Calculations with PBE in SIESTA were carried out for 16 films that contain nickel, and the resulting work function and maximum atomic spin moment are collected below.

| crystal | crystal structure | film | work function (eV) | max. spin moment of an atom (μB) |
|---|---|---|---|---|
| MnNi2Si(110) | Heusler | 4.0 Å | 4.09 | 4.11 |
| MnNi6Pt(111) | – | 8 Å, Mn at the surface | 4.73 | 3.94 |
| CrNiTeSe(11-20) | – | 8 Å, Se at the surface | 4.77 | 3.33 |
| Fe2Ni3Pd3(111) | – | 8 Å, Pd at the surface | 5.08 | 3.17 |
| MnAl2Ni(110) | P4/mmm | 7.9 Å | 4.45 | 3.14 |
| FeNiPtMo(110) | P4mm | 5.7 Å | 4.43 | 3.10 |
| Fe2CoNi(110) | P4/mmm | 6.2 Å | 4.50 | 3.05 |
| Fe2Ni3Pt3(111) | – | 8 Å, Pt at the surface | 5.38 | 3.04 |
| Fe2Co3Ni3(111) | – | 8 Å, Co at the surface | 4.82 | 2.88 |
| Co3NiCu(010) | Imm2 | 7.1 Å | 4.41 | 1.85 |
| CoNiH2(001) | – | 7 Å, Co at the surface | 4.59 | 1.41 |
| NiPd(10-10) | P-3m1 | 7.0 Å | 4.95 | 0.86 |
| NiMoSi(110) | – | 10 Å, Mo at the surface | 4.47 | 0.86 |
| NiCu(11-20) | R-3m | 8.8 Å | 4.31 | 0.51 |
| Ni2Cu3(111) | – | 10 Å, Ni at the surface | 4.83 | 0.41 |
| TiNi2Si3(111) | – | 13 Å, Ti at the surface | 2.35 | 0.31 |

The maximum atomic spin moment is largest for MnNi2Si(110), with 4.11 μB, and smallest for TiNi2Si3(111), with 0.31 μB. Within this set, the work function cannot be inferred from the maximum atomic spin moment, as no clear relation between them is seen.